## Table of effective hole mass and formation energy: crystals that contain tellurium

Below are the effective hole mass and formation energy for 8 crystals that contain tellurium. All values are my own calculations, done with WC in SIESTA. Calculations of this kind leave open whether all these crystals can be made. Some of them exist only on paper.

```
crystal,structure,hole mass (mₑ),formation energy (eV/atom)
Mg3HgTe2S2,P3m1,0.26,-0.91
KLiCu2Te2,P-3m1,0.25,-0.53
Zn6Te3Se2S,P31m,0.25,-0.45
Zn7Te5SeS,Cm,0.22,-0.39
Zn2Cd2Te3Se,Pmm2,0.16,-0.35
Cd7Te5SeS,Cm,0.15,-0.34
Zn2Cd3Te5,R3m,0.18,-0.29
ZnTe,wurtzite,0.23,-0.25
```

The effective hole mass ranges from 0.15 mₑ for Cd7Te5SeS to 0.26 mₑ for Mg3HgTe2S2. On the whole, the formation energy is lower where the effective hole mass is larger.

ZnTe and Zn2Cd2Te3Se go against this. ZnTe has the larger effective hole mass of the two, 0.23 mₑ compared with 0.16 mₑ, but its formation energy, -0.25 eV/atom, is higher than the -0.35 eV/atom of Zn2Cd2Te3Se. The 3 crystals that contain cadmium have a mean effective hole mass of 0.16 mₑ, the others one of 0.24 mₑ.